Below are 7 films with (10-10) faces. For each, the table gives surface energy and ionisation energy as calculated with WC in SIESTA.

```
crystal          crystal structure    film  surface energy (J/m²)  ionisation energy (eV)
HgS(10-10)                wurtzite   3.6 Å                    0.3                   5.274
Na2LiF3(10-10)               P-3m1   5.5 Å                    0.7                   7.166
ZnSnF6(10-10)                  R-3   7.6 Å                    0.8                   7.967
ZnS(10-10)                wurtzite   6.6 Å                    0.5                   5.997
CdSn2Te3(10-10)              P-3m1  15.5 Å                    0.4                   4.544
CdSe(10-10)               wurtzite   7.5 Å                    0.3                   5.746
CdS(10-10)                  P6_3mc   3.6 Å                    0.4                   5.841
```

The 3 crystals that contain cadmium have a mean surface energy of 0.4 J/m². The others have a mean surface energy of 0.6 J/m². There is a tendency here. Crystals with a higher ionisation energy usually have a higher surface energy. CdSe(10-10) goes against this: its ionisation energy is higher than that of CdSn2Te3(10-10) (5.746 eV against 4.544 eV), yet its surface energy is lower (0.3 J/m² against 0.4 J/m²).